The following table holds calculated values. It gives the volume per atom, net spin moment per atom outside the frozen 4f shells and formation energy for 7 crystals of space group R-3m. The calculations used PBE in VASP. Mean atomic mass comes directly from the formula. The calculations do not produce it.

\begin{tabular}{lrrrr}
\hline
crystal & volume per atom (Å³) & net moment per atom, without frozen 4f (μB) & mean atomic mass (u) & formation energy (eV/atom) \\
\hline
Tm2V3Mn2Ga12 & 16.72 & 0.048 & 75.6 & -0.200 \\
Sm2Fe5Ni12 & 12.97 & 0.918 & 67.6 & -0.184 \\
TmFe9Cu2 & 13.01 & 1.509 & 66.6 & 0.117 \\
Pr2Cr3Co14 & 12.98 & 0.646 & 66.5 & 0.036 \\
Tb2Ga2Fe15C3 & 12.40 & 1.350 & 60.5 & -0.131 \\
Sm2Ga2Fe15C3 & 12.56 & 1.362 & 59.7 & -0.109 \\
Sm2Mn17C3 & 12.20 & 0.209 & 57.8 & -0.065 \\
\hline
\end{tabular}

Where the volume per atom is larger, the mean atomic mass is usually higher too. Compare TmFe9Cu2 with Sm2Fe5Ni12. The volume per atom is larger for TmFe9Cu2 (13.01 Å³ against 12.97 Å³). The mean atomic mass is lower for TmFe9Cu2 (66.6 u against 67.6 u). This runs against the tendency.